# Crystals of two elements: calculated Fermi velocity and density of states near the Fermi level

The table lists the Fermi velocity and density of states near the Fermi level of 9 crystals of two elements, as calculated with AM05 in ABINIT. The geometries used here come from a relaxation carried out beforehand with r2SCAN. The mean atomic masses are obtained from the formulas, not from the calculations.

| crystal | structure | mean Fermi velocity (×10⁵ m/s) | DOS within 0.2 eV of the Fermi level (states/eV per atom) | mean atomic mass (u) |
|---|---|---|---|---|
| Pt3Ge | Cu3Au type | 3.152 | 0.389 | 164.47 |
| GeSn | NiAs type | 9.661 | 0.541 | 95.67 |
| SiSn | I-4m2 | 12.250 | 0.412 | 73.40 |
| MnFe | WC type | 3.473 | 1.148 | 55.39 |
| LuB2 | P6/mmm | 6.878 | 0.296 | 65.53 |
| KS | P6_3/mmc | 0.687 | 3.396 | 35.58 |
| Pt3Sn | Cu3Au type | 2.995 | 0.311 | 175.99 |
| SiGe | I-4m2 | 13.076 | 0.361 | 50.36 |
| NbW | Cmmm | 7.083 | 0.669 | 138.37 |

The Fermi velocity is highest for SiGe, at 13.076 ×10⁵ m/s, and lowest for KS, at 0.687 ×10⁵ m/s. No clear connection between the density of states near the Fermi level and the Fermi velocity can be seen among these crystals.